### Crystals that contain mercury: net spin moments per atom

This table contains 12 crystals that contain mercury. Their net spin moments per atom were not taken from experiment but calculated with PBE in Quantum ESPRESSO 7.5. Unlike the other columns, the mean atomic mass is determined by the composition alone and does not come from the calculations.

```
crystal             mean atomic mass (u)  net moment per atom (μB)
CdNi4HgO8 (I-4m2)                     48                     0.272
Rb2CrHgF6 (Fm-3m)                     54                     0.212
Cr2HgS4 (spinel)                      62                     0.856
Sr2MnHgO4 (P4/mmm)                    62                     0.000
ZnFe6HgC2 (Fm-3m)                     63                     0.860
Mn6Hg2CN (P4/mmm)                     76                     1.873
MnHgPb2O4 (P4/mmm)                    92                     0.000
HgRu3B (Pm-3m)                       103                     0.340
MnHgSe2 (R3m)                        103                     1.248
MnHgTe2 (P-4m2)                      128                     0.000
KCo2Hg9 (P6/mmm)                     164                     0.210
CoHgPb4 (I422)                       181                     0.225
```

- A similar mean atomic mass does not imply a similar net spin moment per atom, as seen for Sr2MnHgO4 (62 u, 0.000 μB) and ZnFe6HgC2 (63 u, 0.860 μB).
- When the crystals are ordered by mean atomic mass, the values of the net spin moment per atom show no clear trend.
- Of the crystals listed, 3 contain oxygen. Their mean net spin moment per atom is 0.091 μB, against 0.647 μB for the remaining entries.